Crystals of the CsCl type compared by volume per atom and net spin moment per atom

This table gives calculated values of the volume per atom and net spin moment per atom for 8 crystals of the CsCl type, obtained with PW91 in SIESTA.

| crystal | volume per atom (Å³) | net moment per atom (μB) |
|---|---|---|
| FeCo | 11.59 | 2.30 |
| FeNi | 11.68 | 1.78 |
| MnZn | 13.34 | 1.49 |
| CoPt | 13.75 | 1.17 |
| FePd | 14.22 | 1.73 |
| FePt | 14.47 | 1.76 |
| TiAu | 17.47 | 0.52 |
| TiAg | 17.65 | 0.54 |

FeCo has the largest net spin moment per atom in the table (2.30 μB). The smallest net spin moment per atom is found for TiAu (0.52 μB). There is a general tendency for the volume per atom to be smaller where the net spin moment per atom is larger. The tendency does not hold for FePt and MnZn. The net spin moment per atom of FePt, 1.76 μB, is larger than that of MnZn, 1.49 μB, but its volume per atom, 14.47 Å³, is larger than the 13.34 Å³ of MnZn.

The volumes from PW91 are usually a little above measured values. As a result, the densities are a little too low.